The table below lists the outward shift of the neighbours, defect formation energy and maximum shift of a host atom of 10 point defects in crystals that contain copper, calculated with LDA in CP2K 2026.2.

```json
[
  {"crystal": "Cu3Sn", "crystal structure": "P6_3/mmc", "defect": "Cu vacancy, cell of 23 atoms", "mean outward shift of neighbours (Å)": 0.0, "defect formation energy (eV)": 0.44, "max. shift of a host atom (Å)": 0.107},
  {"crystal": "CaCuP", "crystal structure": "P6_3/mmc", "defect": "Cu-on-P antisite, cell of 24 atoms", "mean outward shift of neighbours (Å)": 0.1, "defect formation energy (eV)": 3.25, "max. shift of a host atom (Å)": 0.100},
  {"crystal": "CuBiSCl2", "crystal structure": "Cmcm", "defect": "Bi-on-S antisite, cell of 30 atoms", "mean outward shift of neighbours (Å)": 0.3, "defect formation energy (eV)": 2.13, "max. shift of a host atom (Å)": 0.795},
  {"crystal": "CuI", "crystal structure": "zinc blende", "defect": "I vacancy, cell of 31 atoms", "mean outward shift of neighbours (Å)": 2.5, "defect formation energy (eV)": 2.99, "max. shift of a host atom (Å)": 2.450},
  {"crystal": "Mg3CuO4", "crystal structure": "Pm-3m", "defect": "O vacancy (next to 6 Mg), cell of 31 atoms", "mean outward shift of neighbours (Å)": 0.0, "defect formation energy (eV)": 7.11, "max. shift of a host atom (Å)": 0.048},
  {"crystal": "CdCu3S4", "crystal structure": "P3m1", "defect": "S vacancy (site 4 of 4), cell of 31 atoms", "mean outward shift of neighbours (Å)": 0.6, "defect formation energy (eV)": 1.47, "max. shift of a host atom (Å)": 0.610},
  {"crystal": "CuP2", "crystal structure": "P2_1/c", "defect": "Cu-on-P antisite (5-fold site), cell of 24 atoms", "mean outward shift of neighbours (Å)": 0.1, "defect formation energy (eV)": 1.92, "max. shift of a host atom (Å)": 0.348},
  {"crystal": "AlInCu2O4", "crystal structure": "P-3m1", "defect": "Al-on-In antisite, cell of 32 atoms", "mean outward shift of neighbours (Å)": -0.2, "defect formation energy (eV)": -4.57, "max. shift of a host atom (Å)": 0.202},
  {"crystal": "In2Cu2SeS3", "crystal structure": "C2", "defect": "Se-on-S antisite (site 1 of 2), cell of 32 atoms", "mean outward shift of neighbours (Å)": 0.1, "defect formation energy (eV)": 0.47, "max. shift of a host atom (Å)": 0.158},
  {"crystal": "GaCuSe2", "crystal structure": "I-42d", "defect": "Ga-on-Cu antisite, cell of 32 atoms", "mean outward shift of neighbours (Å)": 0.1, "defect formation energy (eV)": 1.59, "max. shift of a host atom (Å)": 0.124}
]
```

At 2.5 Å, the outward shift of the neighbours of the I vacancy in CuI is the largest listed, whereas that of the Al-on-In antisite in AlInCu2O4, at -0.2 Å, is the smallest. Sorting the table by outward shift of the neighbours shows the maximum shift of a host atom changing in the same direction in most cases, if not in all. Compare the Cu-on-P antisite in CaCuP with the Al-on-In antisite in AlInCu2O4. The former has the larger outward shift of the neighbours, 0.1 Å against -0.2 Å, but its maximum shift of a host atom is smaller, 0.100 Å against 0.202 Å.